For each of the 8 crystals of two elements below, the density, volume per atom and formation energy were calculated with r2SCAN, using the unnamed plane-wave code.

\begin{tabular}{lrrr}
\hline
crystal & density (g/cm³) & volume per atom (Å³) & formation energy (eV/atom) \\
\hline
AlPt3 (I4/mcm) & 17.2 & 14.75 & -0.7336 \\
W3Si4 (I4/mmm) & 11.5 & 13.74 & -0.2706 \\
NiGe (NiAs type) & 7.9 & 13.76 & -0.2358 \\
Ti5Nb (P-62m) & 5.3 & 17.51 & 0.0585 \\
Ni3S4 (Fd-3m) & 4.9 & 14.79 & -0.5035 \\
CeAl3 (Cu3Au type) & 4.6 & 20.17 & -0.3495 \\
Ta2S5 (C2/m) & 4.1 & 30.01 & -0.8390 \\
LiO (P4\_2/mmc) & 1.8 & 10.35 & -1.1521 \\
\hline
\end{tabular}

No clear trend links the density to the volume per atom among these crystals. Mean atomic mass in u divided by volume per atom in Å³, multiplied by 1.6605, gives the density in g/cm³.

The volume per atom of AlPt3, 14.75 Å³, is close to that of Ni3S4, 14.79 Å³. Their density, however, is quite different, at 17.2 g/cm³ and 4.9 g/cm³. The largest volume per atom here belongs to Ta2S5 (30.01 Å³), and the smallest to LiO (10.35 Å³).